Density, volume per atom and product of resistivity and mean free path of crystals of three elements

With r2SCAN in the unnamed plane-wave code, the density, volume per atom and product of resistivity and mean free path were calculated for 18 crystals of three elements. The table collects the results. The mean atomic mass is not a result of the calculations. It follows directly from the chemical formula.

| crystal | density (g/cm³) | volume per atom (Å³) | mean atomic mass (u) | resistivity × mean free path (×10⁻¹⁶ Ω m²) |
|---|---|---|---|---|
| TiAlNi2 (Heusler) | 6.39 | 12.5 | 48.06 | 8.9 |
| TaW2Mo3 (P4/mmm) | 14.42 | 16.1 | 139.41 | 8.6 |
| TaVGe (P3m1) | 10.29 | 16.4 | 101.51 | 16.4 |
| TiAgS2 (P-3m1) | 5.21 | 17.5 | 54.96 | 14.5 |
| NbMoSi4 (P4/mmm) | 5.97 | 14.0 | 50.20 | 22.5 |
| ZrRu2Si2 (I4/mmm) | 7.48 | 15.5 | 69.91 | 13.3 |
| NiSnSb (half-Heusler) | 7.92 | 20.9 | 99.72 | 9.6 |
| TaRu3Si2 (P4/mmm) | 11.14 | 13.4 | 90.05 | 9.3 |
| Ta2VN3 (P-6) | 11.80 | 10.7 | 75.81 | 31.8 |
| TiTaW2 (P4/mmm) | 15.12 | 16.4 | 149.12 | 4.8 |
| BaGa3Cu (I4mm) | 6.40 | 21.3 | 82.01 | 13.2 |
| NbVC2 (P-6m2) | 5.83 | 11.9 | 41.97 | 8.3 |
| HfAlNi2 (Heusler) | 9.72 | 13.8 | 80.71 | 9.7 |
| TaNbB2 (P-6m2) | 8.39 | 14.6 | 73.87 | 39.9 |
| CuAuSn (R-3m) | 10.99 | 19.1 | 126.41 | 10.3 |
| AlCuRu2 (Pmm2) | 9.17 | 13.3 | 73.17 | 8.5 |
| TiMoSi4 (C2/m) | 5.18 | 13.7 | 42.69 | 14.2 |
| La2CuAg (P4/mmm) | 7.21 | 25.9 | 112.31 | 12.4 |

At the top end of the product of resistivity and mean free path range stands TaNbB2 with 39.9 ×10⁻¹⁶ Ω m². The bottom end is TiTaW2 with 4.8 ×10⁻¹⁶ Ω m². Knowing the product of resistivity and mean free path of a crystal here says little about its density.